**Single layers and their work function and density of states near the Fermi level**

The table lists the work function and density of states near the Fermi level of 8 single layers, calculated with PBE in GPAW 26.7.0.

| crystal | work function (eV) | DOS within 0.2 eV of the Fermi level (states/eV per atom) |
|---|---|---|
| CoS2 | 5.9 | 1.0 |
| TaAlSe2S2 | 5.6 | 0.2 |
| ScSbTe2Se2 | 5.5 | 0.4 |
| CrTe2 | 5.1 | 0.6 |
| NiO | 4.9 | 0.6 |
| NiSe | 4.6 | 1.3 |
| YCBr | 4.5 | 0.3 |
| Fe2GePbI2 | 4.2 | 0.8 |

Density of states near the Fermi level and work function do not appear to be related in any clear way here.